Computed maximum atomic spin moment and volume per atom for crystals that contain arsenic

I computed the maximum atomic spin moment and volume per atom of 13 crystals that contain arsenic at the PBE level with VASP, and the table below summarizes the values.

| crystal | structure | max. spin moment of an atom (μB) | volume per atom (Å³) |
|---|---|---|---|
| Mn21As2C6 | Fm-3m | 1.39 | 9.8 |
| BaCo2AsPO8 | R3 | 2.59 | 13.1 |
| Mg6Ni16As7 | Fm-3m | 0.00 | 13.2 |
| Co2NiAs2P | Cmc2_1 | 0.00 | 13.3 |
| Cr3Ru3AsP2 | Amm2 | 2.67 | 13.8 |
| TiFeAs | P-62m | 1.38 | 13.8 |
| TiMnCuAs | I4_1/amd | 2.90 | 14.3 |
| BaNi9As5 | P6_3/mmc | 0.00 | 14.9 |
| CrNiAs6P2 | P-31c | 0.00 | 16.8 |
| MgVAsP | P-3m1 | 0.85 | 17.1 |
| CaNiAs | I4_1md | 0.00 | 19.4 |
| La9Mn8Fe2As10 | Immm | 3.15 | 20.5 |
| Tl2Fe2As | Fmm2 | 2.65 | 21.8 |

I could not identify a clear trend linking the volumes per atom to the maximum atomic spin moments in this set. I obtain the largest volume per atom for Tl2Fe2As, with 21.8 Å³, and the smallest for Mn21As2C6, with 9.8 Å³. Averaged over the 3 crystals that contain iron, the volume per atom is 18.7 Å³. For the remaining crystals, the mean is 14.6 Å³.